The following 15 nitrogen-doped crystals were calculated with PBEsol in the unnamed code, and the table gives their gap between filled and empty levels, maximum atomic spin moment and change in volume per atom.

| crystal | crystal structure | defect | gap between filled and empty levels (eV) | max. spin moment of an atom (μB) | change in volume (%) |
|---|---|---|---|---|---|
| NiMoO4 | P2/c | N-doped, cell of 24 atoms | 0.00 | 1.411 | -0.94 |
| MgSb2O6 | P4_2/mnm | N-doped, cell of 36 atoms | 0.82 | 0.643 | 0.73 |
| GeSnO4 | P2/c | N-doped, cell of 24 atoms | 1.15 | 0.602 | 1.00 |
| BaZrO3 | P6_3/mmc | N-doped, cell of 30 atoms | 0.00 | 0.598 | -0.08 |
| GeO2 | P4_2/mnm | N-doped, cell of 24 atoms | 0.57 | 0.593 | 0.91 |
| Ga2O3 | C2/m | N-doped, cell of 30 atoms | 1.11 | 0.590 | 0.77 |
| Ba2ZrSnO6 | P4/mmm | N-doped, cell of 40 atoms | 0.29 | 0.576 | 0.56 |
| Nb2O5 | C2/c | N-doped, cell of 28 atoms | 0.88 | 0.555 | 0.94 |
| HfGeO4 | I4_1/a | N-doped, cell of 24 atoms | 0.77 | 0.518 | 0.84 |
| ZrHf3O8 | Pmm2 | N-doped, cell of 24 atoms | 0.21 | 0.492 | 0.65 |
| MgZnCdO3 | P3m1 | N-doped, cell of 36 atoms | 0.00 | 0.463 | 0.14 |
| Sr2TiGeO6 | Fm-3m | N-doped, cell of 40 atoms | 0.00 | 0.407 | 0.58 |
| MoO3 | P2_1/c | N-doped, cell of 32 atoms | 0.07 | 0.399 | 0.87 |
| ScIn2Cu3O6 | C2/m | N-doped, cell of 36 atoms | 0.00 | 0.146 | 0.14 |
| ScInCu2O4 | C2/m | N-doped, −0.75% biaxial strain in the (001) plane, cell of 32 atoms | 0.00 | 0.145 | 0.20 |

Crystals with a larger gap between filled and empty levels tend to have a larger change in volume per atom as well, though not in every case. N-doped MgSb2O6 and N-doped MoO3 do not follow this tendency. N-doped MgSb2O6 has the larger gap between filled and empty levels (0.82 eV against 0.07 eV), but its change in volume per atom (0.73 %) is smaller than that of N-doped MoO3 (0.87 %). At the upper end of the change in volume per atom range is N-doped GeSnO4 with 1.00 %. At the lower end is N-doped NiMoO4 with -0.94 %. Splitting the table by whether the crystals contain germanium gives mean changes in volume per atom of 0.83 % for those 4 crystals and 0.36 % for the others.